Computed effective electron mass and formation energy for a set of crystals that contain boron

This entry collects effective electron mass and formation energy for 7 crystals that contain boron. The values come from PBE+D3(BJ) calculations carried out in Quantum ESPRESSO 7.5. No calculation is needed for the mean atomic mass, which is determined by the formula.

<table>
<tr><th>crystal</th><th>electron mass (mₑ)</th><th>mean atomic mass (u)</th><th>formation energy (eV/atom)</th></tr>
<tr><td>AlB3N4 (P-6m2)</td><td>0.88</td><td>14.43</td><td>-0.60</td></tr>
<tr><td>B4PN3 (Pmm2)</td><td>0.32</td><td>14.53</td><td>-0.52</td></tr>
<tr><td>B4PN3 (Imm2)</td><td>0.35</td><td>14.53</td><td>-0.52</td></tr>
<tr><td>AlB7P8 (Imm2)</td><td>0.36</td><td>21.90</td><td>0.18</td></tr>
<tr><td>AlGa2B3N6 (Amm2)</td><td>0.75</td><td>23.57</td><td>-0.07</td></tr>
<tr><td>MgB2Br8 (P-3m1)</td><td>0.58</td><td>62.29</td><td>-0.76</td></tr>
<tr><td>MgB2I8 (P-3m1)</td><td>0.41</td><td>96.47</td><td>-0.40</td></tr>
</table>

The formation energy shows no obvious dependence on the effective electron mass across the table. AlB3N4 has the largest effective electron mass in the table, at 0.88 mₑ, while B4PN3 (Pmm2) has the smallest, at 0.32 mₑ. Crystals that contain phosphorus, of which there are 3, have a mean effective electron mass of 0.34 mₑ. The rest average 0.66 mₑ.